Using PBEsol in VASP 6.6.1, we computed the formation energies of 12 crystals of space group Cm. The table summarizes what came out. The mean atomic mass follows from the formula, so it does not depend on the method used.

\begin{tabular}{lrr}
\hline
crystal & formation energy (eV/atom) & mean atomic mass (u) \\
\hline
AlGa4BN6 & -0.7414 & 33.4 \\
Mg3CuO4 & -2.1876 & 25.1 \\
CdHg2S3 & -0.3205 & 101.6 \\
WMoN2 & -0.5330 & 77.0 \\
Al4BSb3As2 & -0.0634 & 63.4 \\
Si3Sn & 0.1515 & 50.7 \\
Cd4HgSe5 & -0.4853 & 104.5 \\
MgCd4O5 & -1.3410 & 55.4 \\
Ge2SnS3 & -0.3203 & 60.0 \\
Hf5Cr2WN8 & -1.1899 & 80.8 \\
Cd4TeSe2S & -0.5059 & 95.9 \\
AlGa4SbAsP3 & -0.3213 & 59.5 \\
\hline
\end{tabular}

Of the crystals listed, Si3Sn has the highest formation energy (0.1515 eV/atom) and Mg3CuO4 has the lowest formation energy (-2.1876 eV/atom). There is no clear connection here between mean atomic mass and formation energy.